**Band gap on the k-point mesh and maximum atomic spin moment of crystals of space group C2/c that contain oxygen: calculated values**

Below are 8 crystals of space group C2/c that contain oxygen. Their band gap on the k-point mesh and maximum atomic spin moment were computed at the r2SCAN level with VASP 6.6.1. All crystal structures had been optimized with PBE+U before the calculations. Zero stands for any gap under 0.1 eV. One column is not a calculated result. The mean atomic mass follows from the formula of each crystal.

| crystal | mean atomic mass (u) | gap on the k-point mesh (eV) | max. spin moment of an atom (μB) |
|---|---|---|---|
| KNiSi2O6 | 25.00 | 0.00 | 1.4 |
| Cr2SeO4F2 | 31.66 | 0.72 | 3.7 |
| RbNaFeO2 | 39.26 | 1.19 | 3.5 |
| VAg3O4 | 54.82 | 1.28 | 0.0 |
| MnCoSi2O6 | 26.60 | 1.54 | 4.6 |
| CoS2O5 | 25.38 | 1.72 | 2.7 |
| Ta2Mn3O8 | 50.36 | 3.07 | 4.5 |
| CaNiSi2O6 | 25.09 | 3.19 | 1.7 |

The maximum atomic spin moment ranges from 0.0 μB for VAg3O4 to 4.6 μB for MnCoSi2O6. So MnCoSi2O6 has the largest value, and VAg3O4 has the smallest. Does the band gap on the k-point mesh follow the maximum atomic spin moment? For these crystals, no clear pattern emerges.